Crystals of two elements: Young's modulus and bulk modulus

We calculated Young's modulus and bulk modulus for 8 crystals of two elements. All values come from GFN1-xTB calculations carried out in tblite 0.8.0.

```json
[
  {"crystal": "GeSn4", "structure": "R-3m", "Young's modulus (GPa)": 49.9, "bulk modulus (GPa)": 60.0},
  {"crystal": "Si2Sn", "structure": "Imma", "Young's modulus (GPa)": 78.2, "bulk modulus (GPa)": 79.0},
  {"crystal": "AlAs", "structure": "Pa-3", "Young's modulus (GPa)": 90.6, "bulk modulus (GPa)": 67.1},
  {"crystal": "InP", "structure": "WC type", "Young's modulus (GPa)": 95.4, "bulk modulus (GPa)": 87.0},
  {"crystal": "Si5Sn", "structure": "P2/m", "Young's modulus (GPa)": 98.6, "bulk modulus (GPa)": 78.7},
  {"crystal": "Si5Ge3", "structure": "P-43m", "Young's modulus (GPa)": 105.4, "bulk modulus (GPa)": 79.1},
  {"crystal": "BeSe", "structure": "zinc blende", "Young's modulus (GPa)": 164.7, "bulk modulus (GPa)": 87.8},
  {"crystal": "BN", "structure": "rock salt", "Young's modulus (GPa)": 689.2, "bulk modulus (GPa)": 376.0}
]
```

Crystals with a higher Young's modulus tend to have a higher bulk modulus as well, though not in every case. A departure from this pattern is seen for AlAs and Si2Sn. Their Young's moduli are 90.6 GPa and 78.2 GPa, so AlAs has the higher Young's modulus, but the bulk moduli are 67.1 GPa and 79.0 GPa, so the bulk modulus of AlAs is lower. In Young's modulus, the table spans from GeSn4, at 49.9 GPa, up to BN, at 689.2 GPa.